This table gives calculated values of the maximum gap near the Fermi level and outward shift of the neighbours for 10 point defects in crystals that contain antimony. The calculations used LDA and were carried out in VASP.

```
crystal,crystal structure,defect,max. gap near the Fermi level (eV),mean outward shift of neighbours (Å)
AlSb,zinc blende,"Al-on-Sb antisite, cell of 32 atoms",0.80,-0.099
BiSb3Te6,–,"Te-on-Sb antisite (site 1 of 3), sheet, cell of 20 atoms",0.21,0.080
SbAsTe2S,–,"Sb-on-Te antisite (3-fold site), sheet, cell of 35 atoms",0.79,-0.163
GeSb2Te3Se,–,"Te-on-Se antisite, sheet, cell of 28 atoms",0.27,0.090
GaAlSb2,R3m,"Sb-on-Ga antisite, cell of 28 atoms",0.33,0.279
Al3Sb2As,Imm2,"Sb-on-As antisite, cell of 30 atoms",0.97,0.152
AlGaSbAs,P3m1,"As-on-Sb antisite, −2% biaxial strain in the (0001) plane, cell of 36 atoms",0.34,-0.134
KMgSb,P4/nmm,"Mg vacancy, cell of 23 atoms",1.24,0.002
BiSbTeSe2,–,"Bi-on-Te antisite (next to 4 Bi and 2 Sb), sheet, cell of 20 atoms",0.53,-0.006
Sb4Te3S3,C2/m,"Te vacancy (3-fold site), cell of 29 atoms",0.26,-0.139
```

The values of the outward shift of the neighbours span the interval between -0.163 Å, found for the Sb-on-Te antisite in SbAsTe2S, and 0.279 Å, found for the Sb-on-Ga antisite in GaAlSb2. No evident connection between the maximum gap near the Fermi level and the outward shift of the neighbours can be discerned in these data.